Data brief on crystals of two elements: maximum atomic spin moments

This brief covers 6 crystals of two elements. The maximum atomic spin moments in the table come from my optB88-vdW+U calculations in VASP 6.6.1. All calculations start from structures relaxed with PBEsol. Mean atomic masses come from the chemical formulas and are not part of the computed results.

```
crystal   structure  mean atomic mass (u)  max. spin moment of an atom (μB)
EuSn3    Cu3Au type                127.02                             6.717
MnSe         Cmc2_1                 66.95                             4.483
MnTe         Cmc2_1                 91.27                             4.490
EuPb3        P4/mmm                193.39                             6.746
EuBi3        P4/mmm                194.72                             6.741
EuSi3    Cu3Au type                 59.05                             6.596
```

I find the largest maximum atomic spin moment for EuPb3 (6.746 μB) and the smallest for MnSe (4.483 μB). As a rule, the maximum atomic spin moment is larger where the mean atomic mass is higher, with some exceptions. I note an exception in MnSe and EuSi3. The mean atomic mass is 66.95 u for MnSe and 59.05 u for EuSi3, and the maximum atomic spin moment is 4.483 μB and 6.596 μB, so the maximum atomic spin moment of MnSe is smaller.